**Films with (001) faces: density of states near the Fermi level and surface energy**

Each row of the table is one of 6 films with (001) faces, and the columns give the density of states near the Fermi level and surface energy. All values come from calculations with PBE, run in VASP.

| crystal | crystal structure | film | DOS within 0.2 eV of the Fermi level (states/eV per atom) | surface energy (J/m²) |
|---|---|---|---|---|
| NiMo(001) | P4/nmm | 10.9 Å | 1.6 | 3.481 |
| BaSn(001) | Cmcm | 4.7 Å | 1.3 | 0.484 |
| RhO2(001) | rutile | 9.3 Å | 0.7 | 1.856 |
| W2Mo5(001) | C2/m | 15.7 Å | 0.7 | 3.140 |
| ScAg2(001) | I4/mmm | 17.9 Å | 0.7 | 1.274 |
| W2MoSi6(001) | Immm | 9.7 Å | 0.5 | 2.685 |

In this table, the surface energy and the density of states near the Fermi level show no clear relation to each other. The highest density of states near the Fermi level in the table belongs to NiMo(001), at 1.6 states/eV per atom. The lowest belongs to W2MoSi6(001), at 0.5 states/eV per atom.